# Maximum shift of a host atom, outward shift of the neighbours and defect formation energy in point defects in crystals that contain indium

Below are 8 point defects in crystals that contain indium. For each, the maximum shift of a host atom, outward shift of the neighbours and defect formation energy are given. The values come from PBEsol calculations in VASP.

```
crystal      crystal structure                                                                                defect  max. shift of a host atom (Å)  mean outward shift of neighbours (Å)  defect formation energy (eV)
Al2GaIn3Sb6              P-4m2                                            Sb vacancy (site 3 of 3), cell of 23 atoms                           1.05                                 -0.26                         2.330
In4As3P                    R3m                                                           P vacancy, cell of 31 atoms                           0.60                                 -0.15                         2.210
GaIn3As3P                 Pmm2                            Ga-on-In antisite (next to 3 As and 1 P), cell of 32 atoms                           0.14                                 -0.14                        -0.209
MgIn2                     C2/m                                                   Mg-on-In antisite, cell of 27 atoms                           0.17                                 -0.02                         0.172
Mg2AlIn3O8                R-3m                                                          In vacancy, cell of 27 atoms                           0.17                                  0.15                         8.290
YIn3N4                   Pm-3m                                                          In vacancy, cell of 31 atoms                           0.20                                  0.19                         3.792
YSc2InN4                 I-4m2  Sc vacancy (site 1 of 2), +2.25% biaxial strain in the (001) plane, cell of 31 atoms                           0.20                                  0.20                         8.995
Al3InP4                  P-43m                                                    In-on-P antisite, cell of 32 atoms                           0.24                                  0.20                         3.876
```

The defect formation energy is highest for the Sc vacancy in YSc2InN4, 8.995 eV, and lowest for the Ga-on-In antisite in GaIn3As3P, -0.209 eV. The outward shift of the neighbours and the defect formation energy tend to rise together. A larger outward shift of the neighbours usually comes with a higher defect formation energy. An exception: the Ga-on-In antisite in GaIn3As3P has a larger outward shift of the neighbours than the Sb vacancy in Al2GaIn3Sb6 (-0.14 Å against -0.26 Å). Its defect formation energy is lower all the same (-0.209 eV against 2.330 eV). The defects are neutral. Their energies refer to atoms exchanged with the pure elements.